## Calculated mean nearest-neighbour distance, minimum direct gap and electron affinity of films with (11-20) faces

The mean nearest-neighbour distance, minimum direct gap and electron affinity of 10 films with (11-20) faces are listed in the table below. All values were calculated with PBEsol in VASP.

```
crystal	crystal structure	film	mean nearest-neighbour distance (Å)	minimum direct gap (eV)	electron affinity (eV)
BaTaSbO6(11-20)	P312	5.4 Å	1.9787	2.5	3.8
ScAlN2(11-20)	R-3m	4.5 Å	2.0140	0.3	3.5
GaBSb2(11-20)	P3m1	4.0 Å	2.2961	0.9	4.2
GaP(11-20)	wurtzite	15.3 Å	2.3325	1.6	4.0
Zn2PI(11-20)	P3m1	4.0 Å	2.3399	3.1	3.0
Al2AsP(11-20)	P3m1	11.9 Å	2.3687	1.6	4.0
Al2In3P5(11-20)	R3m	8.1 Å	2.4276	1.6	4.1
AlSb(11-20)	wurtzite	8.7 Å	2.6465	1.2	3.9
MgSnPbSe3(11-20)	P3m1	8.3 Å	2.6924	1.3	3.6
SrAl2InSb(11-20)	P3m1	4.5 Å	2.8249	0.7	3.5
```

Within this set, the mean nearest-neighbour distance cannot be inferred from the electron affinity, as no clear trend connects the two.